# Results for substitution energy and maximum gap near the Fermi level of bismuth-doped crystals that contain carbon

Below, 6 bismuth-doped crystals that contain carbon are listed together with their substitution energy and maximum gap near the Fermi level, which were obtained from PBE calculations in GPAW.

| crystal | crystal structure | defect | substitution energy (eV) | max. gap near the Fermi level (eV) |
|---|---|---|---|---|
| SiC | P3m1 | Bi-doped, cell of 40 atoms | 6.2 | 1.649 |
| GeSiC2 | P-4m2 | Bi-doped, cell of 32 atoms | 4.4 | 1.415 |
| ZrSiC2 | P3m1 | Bi-doped, cell of 36 atoms | 3.0 | 0.788 |
| Si4SnC5 | P3m1 | Bi-doped, cell of 40 atoms | 2.9 | 0.256 |
| Si5SnC6 | Cm | Bi-doped, cell of 48 atoms | 2.8 | 1.341 |
| Si5Ge3C2 | C2 | Bi-doped, cell of 30 atoms | 2.0 | 0.376 |

For Bi-doped SiC a maximum gap near the Fermi level of 1.649 eV was obtained, the largest in the set, and for Bi-doped Si4SnC5 one of 0.256 eV, the smallest. Crystals with a larger maximum gap near the Fermi level tend to have a higher substitution energy as well. This tendency is not followed by Bi-doped Si5SnC6 and Bi-doped ZrSiC2. Although Bi-doped Si5SnC6 has the larger maximum gap near the Fermi level (1.341 eV, compared with 0.788 eV for Bi-doped ZrSiC2), its substitution energy of 2.8 eV is lower than the 3.0 eV of Bi-doped ZrSiC2.

Only neutral defects are treated, and the energies are stated for exchange of atoms with the pure elements.